**Results for point defects in crystals that contain oxygen: maximum gap near the Fermi level and maximum atomic spin moment**

The following values of maximum gap near the Fermi level and maximum atomic spin moment were obtained from rSCAN calculations in VASP for 14 point defects in crystals that contain oxygen. Before these calculations, the structures were relaxed with PBEsol.

\begin{tabular}{lrrrr}
\hline
crystal & crystal structure & defect & max. gap near the Fermi level (eV) & max. spin moment of an atom (μB) \\
\hline
Mg2CdO3 & I4/mmm & Cd vacancy, cell of 29 atoms & 2.3 & 0.24 \\
SiGe2SnO8 & C2 & Sb-doped, cell of 24 atoms & 1.7 & 0.23 \\
MgZn4O5 & Cm & N-doped, cell of 30 atoms & 1.1 & 0.37 \\
ScAl2GaO6 & R3 & Ga vacancy, cell of 39 atoms & 4.9 & 0.44 \\
Fe2Se3O9 & P6\_3/m & H interstitial, cell of 29 atoms & 0.9 & 4.05 \\
CuCrO2 & C2/m & Cu vacancy, cell of 31 atoms & 1.9 & 2.81 \\
Li2MnSiO4 & I-42m & Si-on-Mn antisite, cell of 32 atoms & 1.1 & 4.46 \\
ZnIn4CdO8 & F-43m & In vacancy, cell of 27 atoms & 1.1 & 0.45 \\
Ba3TiFe2O9 & P-3m1 & Zn-doped, cell of 30 atoms & 0.7 & 2.43 \\
Cr2O3 & R-3c & O interstitial, cell of 41 atoms & 2.3 & 2.75 \\
LiTaGeO5 & C2/c & Bi-doped, cell of 32 atoms & 2.5 & 0.21 \\
HfTi3O8 & Cmmm & Ti vacancy (site 2 of 2), cell of 23 atoms & 2.2 & 0.38 \\
NaCrO2 & C2/m & O interstitial, cell of 33 atoms & 2.6 & 2.81 \\
KTaO3 & cubic perovskite & As-doped, cell of 40 atoms & 0.7 & 0.41 \\
\hline
\end{tabular}

The maximum gap near the Fermi level and the maximum atomic spin moment show no clear relation in this table.